The table lists the volume per atom, formation energy and band gap of 12 crystals of space group I4_1/amd, calculated with LDA in Quantum ESPRESSO.

```
crystal  volume per atom (Å³)  formation energy (eV/atom)  band gap (eV)
SiO2                      8.4                     −3.0686          6.485
NbBO4                     8.6                     −3.0024          2.860
MgCuO2                    9.1                     −1.8700          0.000
ZrCO4                     9.1                     −2.6792          4.273
HfSiO4                   10.5                     −3.6254          5.493
ZrSiO4                   10.7                     −3.5641          4.772
MgHfN2                   10.8                     −1.8331          0.696
Ti2N                     12.0                     −1.6286          0.000
HfCdN2                   12.3                     −1.0299          0.645
TiAl2                    15.1                     −0.4638          0.000
NbMo                     16.0                     −0.0873          0.000
ZrSiSe4                  23.8                     −0.7685          0.706
```

The 6 crystals that contain oxygen have a mean band gap of 3.981 eV, compared with 0.341 eV for the rest. As a rule, though not without exception, the crystals with a higher formation energy show a smaller band gap. The tendency does not hold for ZrSiSe4 and MgCuO2. Although ZrSiSe4 has a higher formation energy (−0.7685 eV/atom, against −1.8700 eV/atom for MgCuO2), its band gap of 0.706 eV is larger than the 0.000 eV of MgCuO2.

With LDA, volumes are generally underestimated by a small margin. The calculated densities are correspondingly a little too high.